**Surface energy and mean nearest-neighbour distance of films that contain selenium**

For 11 films that contain selenium we calculated surface energy and mean nearest-neighbour distance with PET-MAD-S 1.6, using UPET 0.3.1, and collected the results in the table.

```
crystal          crystal structure    film  surface energy (J/m²)  mean nearest-neighbour distance (Å)
Cd3TeSe2(10-10)             P6_3mc   7.6 Å                   0.27                                 2.63
BaAgSeF(100)                P4/nmm   6.5 Å                   0.68                                 2.59
ZnHg2Te2Se(100)               Imm2   4.4 Å                   0.20                                 2.59
ZnHgSe2(11-20)                 R3m   4.1 Å                   0.23                                 2.44
Mg4CdSe5(11-20)                R3m   6.4 Å                   0.54                                 2.53
Cd5SeS4(100)                  Imm2   8.3 Å                   0.42                                 2.50
BeSe(110)              zinc blende  10.9 Å                   0.55                                 2.19
CuSbSe2(010)                  Pnma  10.1 Å                   0.29                                 2.41
Zn5Te4Se(010)                   Cm   8.5 Å                   0.35                                 2.53
Pb3TeSe2(010)                 C2/m  20.2 Å                   0.35                                 3.01
ZnSe(10-10)               wurtzite   6.9 Å                   0.38                                 2.37
```

In this table, the surface energy and the mean nearest-neighbour distance are not related in any clear way. Of all entries, Pb3TeSe2(010) has the largest mean nearest-neighbour distance (3.01 Å) and BeSe(110) the smallest mean nearest-neighbour distance (2.19 Å).